# Worked example: maximum zone-centre phonon frequency without LO shift, volume per atom and minimum optical phonon frequency of crystals of space group P4/mmm

The table below lists the maximum zone-centre phonon frequency without LO shift, volume per atom and minimum optical phonon frequency of 15 crystals of space group P4/mmm. All values were calculated with PBE in SIESTA.

| crystal | max. phonon at Γ, no LO shift (cm⁻¹) | volume per atom (Å³) | min. optical phonon at Γ (cm⁻¹) |
|---|---|---|---|
| ZnPt | 199.81 | 14.6 | 155.82 |
| CuIr | 248.60 | 13.5 | 159.83 |
| Al3Rh | 310.38 | 15.4 | 96.15 |
| Ba2ZrHfO6 | 703.18 | 15.1 | 81.05 |
| Al3Pt | 302.15 | 15.7 | 80.33 |
| NaP | 271.75 | 18.0 | 173.33 |
| Ca2AsH | 794.44 | 22.4 | 38.25 |
| Al2Pt | 326.17 | 18.1 | 121.19 |
| CrMoO6 | 778.22 | 13.0 | -508.23 |
| TiAl2Ag | 326.64 | 16.4 | 146.71 |
| PtIr | 184.48 | 15.0 | 134.94 |
| Al2Ir | 365.03 | 17.4 | 184.28 |
| CaZr2SnO6 | 765.01 | 14.4 | -169.12 |
| Na4Cd2CS2 | 309.98 | 21.3 | 40.44 |
| Ga2PdPt | 175.08 | 15.5 | 28.08 |

No clear relation between volume per atom and minimum optical phonon frequency can be seen in this table. The volume per atom of ZnPt (14.6 Å³) is close to that of CaZr2SnO6 (14.4 Å³). Their minimum optical phonon frequency, however, differs clearly, with 155.82 cm⁻¹ for ZnPt against -169.12 cm⁻¹ for CaZr2SnO6. By convention, imaginary phonon frequencies are listed here as negative numbers. If one of them appears, it is concluded that the structure is not stable in the form given.